Notes on crystals of space group P6_3/mmc: density, mean nearest-neighbour distance and minimum direct gap

Below you find the density, mean nearest-neighbour distance and minimum direct gap for 8 crystals of space group P6_3/mmc. The numbers are calculated values. We used WC in Quantum ESPRESSO. The column for mean atomic mass needs no calculation. The formula gives it directly.

```
crystal  density (g/cm³)  mean nearest-neighbour distance (Å)  minimum direct gap (eV)  mean atomic mass (u)
LiTaTe2              8.3                                2.811                      1.0                 110.8
Na2Te                3.5                                3.168                      1.0                  57.9
InCuO2               6.4                                1.913                      0.7                  52.6
GaCuO2               6.3                                1.883                      1.6                  41.3
CuScO2               4.6                                1.890                      2.3                  35.1
AlCuO2               5.1                                1.871                      2.5                  30.6
Si                   2.3                                2.354                      0.9                  28.1
C                    3.5                                1.540                      5.3                  12.0
```

Compare the mean nearest-neighbour distance with the minimum direct gap. On the whole, a larger mean nearest-neighbour distance comes with a smaller minimum direct gap. The tendency does not always hold. For Na2Te the mean nearest-neighbour distance is 3.168 Å, for InCuO2 it is 1.913 Å. The minimum direct gap of Na2Te is 1.0 eV, which is larger than the 0.7 eV of InCuO2.